Computed maximum atomic spin moments for crystals that contain copper

The table below collects the maximum atomic spin moments for 18 crystals that contain copper, computed with r2SCAN in the unnamed code. One column doesn't come from the calculations at all. The mean atomic mass follows directly from each formula.

```
crystal           structure  max. spin moment of an atom (μB)  mean atomic mass (u)
FeCu2SnSe4            I-42m                               3.3                 77.19
Fe7Cu                 Fm-3m                               2.9                 56.81
Ba4Co2Cu4Se3SO4        Amm2                               2.5                 69.69
Ba4Co2Cu4SeS3O4        Amm2                               2.4                 64.47
Ba2CoCu2Se2O2        I4/mmm                               2.4                 72.29
Ba2CoCu2S2O2         I4/mmm                               2.4                 61.87
Co3Ni4Cu3              P3m1                               2.0                 60.22
Ti4Al3CoCu8          P4/mmm                               1.8                 52.48
Cd2Co3Cu3N2           P-4m2                               1.2                 62.03
NiCu2SnS4               I-4                               1.1                 54.09
LiCu2F5                Cmcm                               0.8                 28.63
Al5Co2Cu3            P4/mmm                               0.7                 44.34
Ga2CuO4              spinel                               0.6                 38.14
VGaCu4O8              I-4m2                               0.6                 35.92
ZnCuO2                 P3m1                               0.6                 40.23
Ni3Cu            Cu3Au type                               0.6                 59.91
BaCu3O4                Cmmm                               0.6                 49.00
Ti2Al8NiCu           P4/mmm                               0.5                 36.15
```

- Most of the time, the crystal with the larger maximum atomic spin moment is also the one with the higher mean atomic mass.
- Not every pair fits. With 2.9 μB, Fe7Cu has a larger maximum atomic spin moment than Cd2Co3Cu3N2 (1.2 μB), and still its mean atomic mass of 56.81 u is lower than that of Cd2Co3Cu3N2, 62.03 u.
- Look also at LiCu2F5 and ZnCuO2. With 0.8 μB against 0.6 μB, LiCu2F5 has the larger maximum atomic spin moment, but its mean atomic mass of 28.63 u is lower than the 40.23 u of ZnCuO2, so this pair breaks the tendency as well.
- Here's one grouping: 4 crystals that contain selenium, with a mean maximum atomic spin moment of 2.6 μB, and the others, with a mean of 1.2 μB.
- If we look down the maximum atomic spin moment column, FeCu2SnSe4 has the largest maximum atomic spin moment, 3.3 μB, while Ti2Al8NiCu has the smallest maximum atomic spin moment, 0.5 μB.